Computed work function and density of states near the Fermi level for films with (001) faces

Below are 16 films with (001) faces. For each one the table gives the work function and density of states near the Fermi level, as calculated with r2SCAN in VASP 6.6.1. Structure relaxation was done separately, with PBE, ahead of the calculations reported here.

| crystal | crystal structure | film | work function (eV) | DOS within 0.2 eV of the Fermi level (states/eV per atom) |
|---|---|---|---|---|
| YSb(001) | – | 9 Å, Y at the surface | 3.82 | 0.07 |
| YB12(001) | Fm-3m | 7.5 Å | 5.27 | 0.30 |
| Ni3Pd2(001) | C2/m | 10.9 Å | 4.71 | 1.06 |
| Ta2NbSi6(001) | C222 | 6.6 Å | 4.21 | 0.80 |
| PdSbTe(001) | P2_13 | 10.0 Å | 4.65 | 0.41 |
| AlNi3Si2(001) | – | 8 Å, Al at the surface | 4.02 | 0.35 |
| TiRuSi(001) | Pnma | 3.6 Å | 3.96 | 0.91 |
| Pt(001) | fcc | 9.9 Å | 5.72 | 1.71 |
| PtSi(001) | Pnma | 12.0 Å | 4.81 | 0.26 |
| AlCo(001) | P2_13 | 9.2 Å | 4.54 | 1.03 |
| AlNi(001) | Pmmn | 10.2 Å | 3.87 | 0.55 |
| Cu4Pt(001) | Immm | 19.7 Å | 4.38 | 0.37 |
| In2Ni3Sb2(001) | C2/m | 15.4 Å | 4.49 | 0.54 |
| TiCoSi(001) | Pnma | 3.4 Å | 3.93 | 1.04 |
| Ni3Ag2Sn2(001) | C2/m | 10.2 Å | 4.27 | 0.63 |
| AuSb2(001) | Pa-3 | 10.2 Å | 4.38 | 0.37 |

For these crystals, work function and density of states near the Fermi level do not follow each other in any clear way. At the top end of the work function range sits Pt(001) with 5.72 eV, and at the bottom end sits YSb(001) with 3.82 eV. A mean work function of 4.97 eV applies to the 3 crystals that contain platinum, against 4.32 eV for all other entries.